The c-axis product of resistivity and mean free path, volume per atom and basal-plane thermal expansion coefficient at 300 K in this table were calculated for 13 crystals of space group P4/mmm with PBEsol. The calculations were run in VASP.

```
crystal  c-axis product of resistivity and mean free path (×10⁻¹⁶ Ω m²)  volume per atom (Å³)  basal-plane thermal expansion coefficient at 300 K (×10⁻⁶/K)
TaNbMo2                                                           6.626                  16.3                                                          5.60
TiTaCN                                                            6.929                  10.2                                                          5.95
HfTaCN                                                            6.991                  11.2                                                          5.44
ZrHfB2                                                            7.158                  14.1                                                          5.81
HfTaC2                                                            8.899                  11.5                                                          5.56
Ti2CN                                                             8.922                   9.6                                                          6.24
TiTaC2                                                            9.407                  10.5                                                          5.31
HfTiCN                                                            9.634                  10.7                                                          5.95
Hf2CN                                                            10.461                  11.8                                                          5.68
Zr2CN                                                            10.603                  12.3                                                          5.85
Al2NiRu                                                          17.336                  12.5                                                          9.47
HfTiC2                                                           24.345                  11.2                                                          5.97
ZrHfC2                                                           29.076                  12.5                                                          5.41
```

In this table, the c-axis product of resistivity and mean free path and the basal-plane thermal expansion coefficient at 300 K show no clear relation to each other. The series Ti2CN 6.24 ×10⁻⁶/K, Zr2CN 5.85 ×10⁻⁶/K, Hf2CN 5.68 ×10⁻⁶/K replaces one element by the next heavier one in its group, and the basal-plane thermal expansion coefficient at 300 K decreases each time.